# Table of Poisson's ratio and Debye temperature for crystals of space group R3m that contain arsenic

This table collects calculated values of Poisson's ratio and Debye temperature for 18 crystals of space group R3m that contain arsenic. The calculations used PBEsol as implemented in the unnamed plane-wave code. Unlike the other columns, the mean atomic mass requires no calculation beyond the formula.

| crystal | mean atomic mass (u) | Poisson's ratio | elastic Debye temperature (K) |
|---|---|---|---|
| B7Sb2As2P3 | 40.1 | 0.16 | 680.66 |
| Al4SbAsP2 | 45.8 | 0.27 | 398.40 |
| Al7Sb2As2P3 | 48.2 | 0.27 | 383.78 |
| Al3In2AsP4 | 50.9 | 0.28 | 374.84 |
| K4CdAsP | 53.5 | 0.29 | 183.76 |
| Al7Sb2As4P | 54.5 | 0.27 | 356.52 |
| Al3InBAs5 | 58.1 | 0.29 | 341.15 |
| CuGeAsS | 60.8 | 0.30 | 326.09 |
| GaAlAs2 | 61.6 | 0.26 | 353.31 |
| AlGa4As5 | 68.0 | 0.25 | 340.71 |
| Ga3In2As2P3 | 68.2 | 0.27 | 324.39 |
| ZnSnAsP | 72.5 | 0.28 | 291.31 |
| Rb4CdAsP | 80.0 | 0.30 | 141.15 |
| MnInAsSe | 80.9 | 0.34 | 214.42 |
| CdSnAsP | 84.3 | 0.33 | 226.19 |
| CuGeAsTe | 84.7 | 0.37 | 208.44 |
| GaInSbAs | 95.3 | 0.27 | 245.59 |
| GaInBiAs | 117.1 | 0.30 | 197.17 |

On the whole, the crystals with the higher Debye temperature are those with the lower mean atomic mass. Ga3In2As2P3 and K4CdAsP form an exception. The Debye temperature of Ga3In2As2P3 (324.39 K) is higher than that of K4CdAsP (183.76 K). Even so, the mean atomic mass of Ga3In2As2P3 (68.2 u) is higher than that of K4CdAsP (53.5 u).